**Density of states near the Fermi level, defect formation energy and outward shift of the neighbours of sulfur vacancies**

Each row of the table is one of 11 sulfur vacancies, and the columns give the density of states near the Fermi level, defect formation energy and outward shift of the neighbours. All values come from calculations with PBEsol, run in the unnamed plane-wave code.

```
crystal  crystal structure                                                     defect  DOS within 0.4 eV of the Fermi level (states/eV per atom)  defect formation energy (eV)  mean outward shift of neighbours (Å)
CaFeSO              P6_3mc                                S vacancy, cell of 31 atoms                                                        0.5                         3.320                                  -0.6
Pd4S               P-42_1c                                S vacancy, cell of 39 atoms                                                        0.7                         1.533                                  -0.1
Sn4S5                 I4/m                  S vacancy (5-fold site), cell of 35 atoms                                                        0.3                         0.948                                  -0.1
NbW2S6                   –  S vacancy (next to 2 Nb and 1 W), sheet, cell of 26 atoms                                                        0.4                         3.042                                   0.0
Zr5S8                 R-3m                  S vacancy (4-fold site), cell of 25 atoms                                                        0.4                         1.037                                   0.0
GdS              rock salt                                S vacancy, cell of 31 atoms                                                        1.0                         0.307                                   0.0
BaMo6S8                R-3                  S vacancy (4-fold site), cell of 29 atoms                                                        0.5                         3.652                                   0.0
Ni3S4                Fd-3m                                S vacancy, cell of 27 atoms                                                        0.5                         0.706                                   0.2
VWS4                     –   S vacancy (next to 2 V and 1 W), sheet, cell of 35 atoms                                                        0.4                         2.216                                   0.2
NbS2                     –                         S vacancy, sheet, cell of 35 atoms                                                        0.6                         1.842                                   0.2
Ti3SeS5                  –           S vacancy (site 2 of 5), sheet, cell of 26 atoms                                                        0.4                         2.056                                   0.3
```

The S vacancy in BaMo6S8 has the highest defect formation energy in this set, 3.652 eV, while the S vacancy in GdS has the lowest, 0.307 eV. Comparing the defect formation energy with the density of states near the Fermi level across the table, no clear pattern appears. All defects are treated as neutral. Their energies refer to atoms exchanged with the pure elements.